# Calculated values: degree of spin polarisation near the Fermi level, density of states near the Fermi level and maximum atomic spin moment of crystals that contain palladium

For 11 crystals that contain palladium, the degree of spin polarisation near the Fermi level, density of states near the Fermi level and maximum atomic spin moment were computed with PBEsol using GPAW, and the results are given in the table.

| crystal | structure | degree of spin polarisation (%) | DOS within 0.2 eV of the Fermi level (states/eV per atom) | max. spin moment of an atom (μB) |
|---|---|---|---|---|
| CoAg4PdSn2 | Pm | 32 | 0.58 | 1.087 |
| Fe2Co2Ni3Pd | Pmm2 | 57 | 0.74 | 2.885 |
| FeNiPdRh | Pmmm | 8 | 0.79 | 2.998 |
| Co3Pd3Si2Ge | P-6 | 47 | 0.92 | 0.563 |
| Co3Pd | P-6m2 | 67 | 0.98 | 1.776 |
| FeNi2Pd2Pt | C2 | 60 | 0.99 | 3.031 |
| Fe6NiPd | P4/mmm | 57 | 1.01 | 2.674 |
| CoPd | Pm | 70 | 1.01 | 1.927 |
| Co2Pd | Immm | 75 | 1.10 | 1.790 |
| NiPd | P4/nmm | 65 | 1.38 | 0.814 |
| Ni2AuPd | I-4m2 | 76 | 1.57 | 0.663 |

In most cases, a crystal with a higher degree of spin polarisation near the Fermi level than another also has the higher density of states near the Fermi level of the two. Compared with Fe6NiPd, Co3Pd has a higher degree of spin polarisation near the Fermi level (67 % versus 57 %) but a lower density of states near the Fermi level (0.98 states/eV per atom versus 1.01 states/eV per atom), contrary to the general pattern. Of the crystals listed, Ni2AuPd has the highest degree of spin polarisation near the Fermi level, at 76 %, and FeNiPdRh has the lowest, at 8 %. In terms of degree of spin polarisation near the Fermi level, Co2Pd (75 %) and Ni2AuPd (76 %) are almost indistinguishable. Their density of states near the Fermi level, however, is 1.10 states/eV per atom and 1.57 states/eV per atom respectively.